Table of computed effective hole mass and density for crystals of space group C2/m

Below we give the effective hole mass and density for 7 crystals of space group C2/m, as calculated with PBEsol in Quantum ESPRESSO 7.5.

| crystal | hole mass (mₑ) | density (g/cm³) |
|---|---|---|
| TiO2 | 3.790 | 3.737 |
| Y6TaNbO14 | 1.761 | 6.014 |
| LiFeS2O8 | 1.723 | 3.066 |
| Ca2MgC3N6 | 0.958 | 2.388 |
| HgN2 | 0.491 | 5.054 |
| Sc5GaN6 | 0.396 | 4.812 |
| BaSrMg4Sb4 | 0.221 | 4.383 |

Of all entries, Y6TaNbO14 shows the highest density, at 6.014 g/cm³, while Ca2MgC3N6 shows the lowest density, at 2.388 g/cm³. Across the table, the density gives no clear indication of the effective hole mass.